Elastic constant C13 and Drude plasma energy for a set of crystals of the NiAs type

For 9 crystals of the NiAs type I calculated the elastic constant C13 and Drude plasma energy with PBE, running the calculations in VASP 6.6.1. The table lists the results.

```
crystal,C13 (GPa),Drude plasma energy (eV)
ZrN,118.92,5.1
PtBi,76.64,7.0
TiAs,104.05,3.3
FeSe,45.98,5.4
AuHg,46.15,6.2
PtPb,62.41,6.4
NbCu,119.49,2.8
PtSb,89.38,6.4
TaN,171.63,2.8
```

- The 3 crystals that contain platinum have a mean Drude plasma energy of 6.6 eV, the others one of 4.3 eV.
- The Drude plasma energy and the elastic constant C13 tend to run against each other: where the Drude plasma energy is higher, the elastic constant C13 is mostly lower.
- Against this tendency, the elastic constant C13 of PtBi (76.64 GPa) is higher than that of FeSe (45.98 GPa), although PtBi has a higher Drude plasma energy (7.0 eV against 5.4 eV).